# Results for copper-doped crystals: gap between filled and empty levels and maximum atomic spin moment

Here are 15 copper-doped crystals with their gap between filled and empty levels and maximum atomic spin moment, calculated with r2SCAN using GPAW 26.7.0.

| crystal | crystal structure | defect | gap between filled and empty levels (eV) | max. spin moment of an atom (μB) |
|---|---|---|---|---|
| CdSe | zinc blende | Cu-doped, cell of 32 atoms | 0.00 | 0.283 |
| SiS2 | I-42d | Cu-doped, cell of 24 atoms | 0.00 | 0.163 |
| Ba2MgWO6 | Fm-3m | Cu-doped, cell of 40 atoms | 0.00 | 0.659 |
| MgZn2O3 | P3m1 | Cu-doped, cell of 24 atoms | 0.00 | 0.620 |
| MgCd2Se3 | Cmc2_1 | Cu-doped, cell of 24 atoms | 0.00 | 0.354 |
| MnAl2O4 | spinel | Cu-doped, cell of 28 atoms | 0.00 | 4.319 |
| Zn2Co3O8 | P6_3mc | Cu-doped, cell of 26 atoms | 0.00 | 0.689 |
| MgZnGeO4 | Imma | Cu-doped, cell of 28 atoms | 0.25 | 0.692 |
| ZrHf3O8 | I-42m | Cu-doped, cell of 24 atoms | 0.30 | 0.398 |
| Zn3CdO4 | Pm | Cu-doped, cell of 32 atoms | 0.39 | 0.664 |
| MgZn3O4 | P3m1 | Cu-doped, cell of 32 atoms | 0.42 | 0.685 |
| Ca2Br3Cl | Pm | Cu-doped, cell of 24 atoms | 0.56 | 0.537 |
| Mg3CdO4 | P-4m2 | Cu-doped, cell of 32 atoms | 0.76 | 0.664 |
| Cd2SnO4 | Pbam | Cu-doped, cell of 28 atoms | 0.80 | 0.644 |
| ZnO | rock salt | Cu-doped, cell of 32 atoms | 0.83 | 0.642 |

As far as this table goes, knowing the gap between filled and empty levels tells you little about the maximum atomic spin moment.